# Crystals of space group P-4m2: elastic constant C13, maximum zone-centre phonon frequency without LO shift and minimum optical phonon frequency

The table below gives the elastic constant C13, maximum zone-centre phonon frequency without LO shift and minimum optical phonon frequency of 11 crystals of space group P-4m2, as calculated with PBE in the unnamed plane-wave code.

```
crystal     C13 (GPa)  max. phonon at Γ, no LO shift (cm⁻¹)  min. optical phonon at Γ (cm⁻¹)
Ga3AlAs4         43.7                                   365                            65.98
Al2SbAs          41.2                                   348                            79.22
Ge3Pb            31.9                                   225                            42.65
GaAlSb2          33.3                                   315                            59.09
GeSn2C           48.9                                   455                            70.17
Cd2PbP2          44.5                                   206                            43.42
Si3Sn            46.4                                   442                            97.73
Ga6BiSb5         30.4                                   213                            32.59
CdHgTeS          35.7                                   231                            15.79
CuHgTeS          47.2                                   265                            15.55
Al2Ga3InN6      132.4                                   750                            91.96
```

As a rule, the elastic constant C13 and the maximum zone-centre phonon frequency without LO shift rise together in this table, although individual crystals may depart from this. The tendency does not hold for Cd2PbP2 and GaAlSb2. With an elastic constant C13 of 44.5 GPa, Cd2PbP2 lies above GaAlSb2 at 33.3 GPa, yet the maximum zone-centre phonon frequency without LO shift of Cd2PbP2 is lower, with 206 cm⁻¹ against 315 cm⁻¹. The elastic constant C13 ranges from 30.4 GPa for Ga6BiSb5 to 132.4 GPa for Al2Ga3InN6.